Here are 18 crystals that contain vanadium, and for each one we've got the shear modulus and volume per atom, computed with PET-OMAD-S using UPET 0.3.1.

| crystal | shear modulus (GPa) | volume per atom (Å³) |
|---|---|---|
| Zr2VC3 (P-3m1) | 170 | 11.27 |
| VMo3N4 (P-6m2) | 159 | 9.50 |
| VMo4 (Fmmm) | 85 | 14.86 |
| NbV2As (Ama2) | 90 | 14.13 |
| Zr2V2ReW (C2/m) | 45 | 16.81 |
| NbV4Mo (F-43m) | 49 | 14.21 |
| ZrNbV4 (Cm) | 14 | 15.27 |
| Hf2VN3 (P-3m1) | 129 | 10.42 |
| Sr2VInO6 (P4/mmm) | 70 | 12.74 |
| Sr3VPO8 (R3m) | 41 | 13.24 |
| VRh8 (I4/mmm) | 165 | 13.35 |
| Ta3VMoC5 (R3m) | 157 | 10.36 |
| Ta3VW2N6 (Pmm2) | 196 | 10.14 |
| TaVN (P4/nmm) | 154 | 11.33 |
| Zr2VWN4 (Cm) | 153 | 10.68 |
| TaV2N3 (R32) | 223 | 9.20 |
| VSi5C6 (P-4m2) | 121 | 10.53 |
| Ta3NbV2N6 (P3) | 168 | 10.62 |

Of all the crystals listed, TaV2N3 comes out with the highest shear modulus, 223 GPa, while ZrNbV4 has the lowest, 14 GPa. Crystals with a larger volume per atom mostly have a lower shear modulus. One exception is VRh8 against VSi5C6: VRh8 has the larger volume per atom (13.35 Å³ versus 10.53 Å³), but its shear modulus is higher, 165 GPa versus 121 GPa. With volume per atom at 13.24 Å³ and 13.35 Å³, Sr3VPO8 and VRh8 are practically twins there, but not in shear modulus, where they have 41 GPa and 165 GPa.